The 15 crystals that contain indium in the table below were treated with LDA in SIESTA, and their calculated minimum direct gaps are listed. The geometries were taken from earlier relaxations performed with PBEsol. The column for mean atomic mass requires no calculation, since it is fixed by the formula of each crystal.

```
crystal,minimum direct gap (eV),mean atomic mass (u)
GaIn3N4 (Pm),0.148,58.78
AlGaInSb3 (Imm2),0.156,96.13
Ga2In3N5 (Cm),0.277,55.39
AlInAs2 (R3m),0.404,72.91
GaIn3Cu4O8 (P2/m),0.459,49.77
GaInN2 (Cm),0.562,53.14
AlIn6BN8 (P-42m),0.660,52.42
GaIn2N3 (P-3m1),0.726,56.90
AlInAsP (Pmm2),0.805,61.92
ScGa2In3N6 (Cm),0.948,51.08
InSbSe3 (Cc),1.025,94.70
InAlN2 (R3m),1.069,42.45
Ga3InO6 (R3),2.217,42.00
Al4GaIn3O12 (R3),2.662,35.70
Sc3InO6 (R3),3.904,34.57
```

In general, the mean atomic mass tends to be lower where the minimum direct gap is larger. This tendency is not without exceptions. InSbSe3 has a larger minimum direct gap than GaIn3Cu4O8 (1.025 eV against 0.459 eV), yet its mean atomic mass is higher (94.70 u against 49.77 u).

Sc3InO6 shows the largest minimum direct gap (3.904 eV) and GaIn3N4 the smallest (0.148 eV). The mean minimum direct gap is 2.310 eV for the 4 crystals that contain oxygen and 0.616 eV for those that do not.